Films with (010) faces: electron affinity and band gap

For 9 films with (010) faces, the electron affinity and band gap were computed at the PBE+D3(BJ) level with GPAW. The table gives the results. The crystal structures had been relaxed with PBEsol before these calculations.

| crystal | crystal structure | film | electron affinity (eV) | band gap (eV) |
|---|---|---|---|---|
| MgGeAs2(010) | Pna2_1 | 4.2 Å | 4.035 | 1.318 |
| AlIn4Sb3As2(010) | Cm | 4.5 Å | 3.419 | 1.397 |
| Al3GaP4(010) | Cm | 3.9 Å | 3.620 | 2.163 |
| ZnSiN2(010) | Pna2_1 | 9.4 Å | 3.518 | 2.539 |
| AlIn2P3(010) | Imm2 | 6.1 Å | 4.508 | 0.655 |
| NaHO(010) | P2_1/m | 5.1 Å | 1.749 | 2.493 |
| AlGa2N3(010) | Imm2 | 4.7 Å | 4.001 | 1.355 |
| MgSnO2(010) | P2_1/m | 7.0 Å | 2.859 | 1.723 |
| AlGaInP3(010) | Imm2 | 9.9 Å | 4.395 | 0.937 |

As the electron affinity grows, the band gap tends to fall, though not in every case. An exception appears between Al3GaP4(010) (electron affinity 3.620 eV, band gap 2.163 eV) and AlIn4Sb3As2(010) (electron affinity 3.419 eV, band gap 1.397 eV). The electron affinity is larger for Al3GaP4(010), but its band gap is larger. The mean electron affinity is 3.989 eV for the 5 crystals that contain aluminium and 3.040 eV for the remaining ones. AlIn2P3(010) reaches the largest electron affinity in the table (4.508 eV), while NaHO(010) has the smallest (1.749 eV).